We calculated the defect formation energy, gap between filled and empty levels, maximum shift of a host atom and outward shift of the neighbours of 12 chlorine vacancies with r2SCAN as implemented in the unnamed code, and the table that follows reports the values obtained.

| crystal | crystal structure | defect | defect formation energy (eV) | gap between filled and empty levels (eV) | max. shift of a host atom (Å) | mean outward shift of neighbours (Å) |
|---|---|---|---|---|---|---|
| KCl | Immm | Cl vacancy, −1% biaxial strain in the (110) plane, cell of 31 atoms | 4.9 | 0.720 | 0.018 | 0.007 |
| Na3ClO | Pm-3m | Cl vacancy, cell of 39 atoms | 4.9 | 0.000 | 0.038 | 0.038 |
| SrCl2 | fluorite | Cl vacancy, cell of 23 atoms | 0.6 | 0.823 | 0.039 | -0.015 |
| Zr4BrN4Cl3 | – | Cl vacancy (site 1 of 2), sheet, cell of 35 atoms | 4.4 | 0.161 | 0.067 | 0.033 |
| LaCl3 | P6_3/m | Cl vacancy, cell of 23 atoms | 0.5 | 0.493 | 0.141 | 0.051 |
| K2PtCl4 | P4/mmm | Cl vacancy, cell of 27 atoms | 3.1 | 1.411 | 0.157 | 0.005 |
| Cs2InAgBr3Cl3 | Fmm2 | Cl vacancy (4-fold site), cell of 29 atoms | 2.7 | 0.000 | 0.185 | 0.181 |
| Cs2LiYCl6 | Fm-3m | Cl vacancy, cell of 29 atoms | 4.8 | 1.015 | 0.188 | 0.062 |
| Cs2PtCl3F3 | Fmm2 | Cl vacancy (site 2 of 2), cell of 35 atoms | 2.1 | 1.738 | 0.188 | -0.077 |
| ThCs2Cl6 | P-3m1 | Cl vacancy, cell of 26 atoms | 4.6 | 0.582 | 0.236 | 0.080 |
| Cu2WP2Cl2 | – | Cl vacancy, sheet, cell of 27 atoms | 3.0 | 0.255 | 0.734 | -0.138 |
| ThCl4 | I4_1/amd | Cl vacancy, cell of 29 atoms | 3.9 | 0.308 | 1.554 | -0.291 |

The values of outward shift of the neighbours give no useful indication of the defect formation energy within this set of crystals.

The defects carry no charge, and their energies assume that atoms are exchanged with the pure elements.